The following values of shear modulus, band gap and volume per atom were computed for 9 crystals of space group Pnma. All calculations were performed with PBE in the unnamed plane-wave code.

| crystal | shear modulus (GPa) | band gap (eV) | volume per atom (Å³) |
|---|---|---|---|
| YCoO3 | 93.1 | 0.346 | 10.475 |
| ZrPtSi | 101.7 | 0.000 | 16.551 |
| HfPtSi | 101.5 | 0.000 | 16.280 |
| SrMgO2 | 44.7 | 3.521 | 14.175 |
| HfSO5 | 31.7 | 4.241 | 16.261 |
| ScHO2 | 57.6 | 4.651 | 10.096 |
| GaHO2 | 72.1 | 3.264 | 8.546 |
| TiPtSi | 96.4 | 0.000 | 14.993 |
| PtSi | 67.3 | 0.000 | 15.383 |

As a rule, though not without exceptions, the band gap is smaller for those crystals whose shear modulus is higher. If YCoO3 is compared with PtSi, the tendency is seen to be reversed. The shear modulus of YCoO3 (93.1 GPa) is higher than that of PtSi (67.3 GPa), whereas its band gap (0.346 eV) is larger than that of PtSi (0.000 eV).